## Table of minimum direct gaps for crystals that contain calcium

Calculated minimum direct gaps for 12 crystals that contain calcium. Method LDA, program VASP. Geometry from a prior relaxation with PBE. The mean atomic mass needs no calculation and is given from the formula.

\begin{tabular}{lrrr}
\hline
crystal & structure & mean atomic mass (u) & minimum direct gap (eV) \\
\hline
KCaCO3F & P-6m2 & 22.6 & 4.0 \\
NaCaAsO4 & Pnma & 28.9 & 3.5 \\
Ca2TiSnO6 & Pmm2 & 34.3 & 3.2 \\
BaCaTi2O6 & P4/mmm & 36.9 & 1.9 \\
Ca3BN3 & P4/mmm & 24.7 & 0.4 \\
CaZr2SnO6 & Pmm2 & 43.7 & 3.0 \\
CaF2 & Pnma & 26.0 & 7.1 \\
BaCaYSbO6 & F-43m & 48.4 & 3.3 \\
Ca2TaSbO6 & I4/m & 47.9 & 1.6 \\
Ba3CaBr8 & Pm-3m & 90.9 & 3.6 \\
SrCaZr2O6 & I-42m & 40.6 & 3.7 \\
SrCaTi2O6 & P4/mmm & 31.9 & 2.0 \\
\hline
\end{tabular}

CaF2 has the largest minimum direct gap in the table, 7.1 eV. Ca3BN3 has the smallest, 0.4 eV. Checked mean atomic mass against minimum direct gap: no clear connection in these data.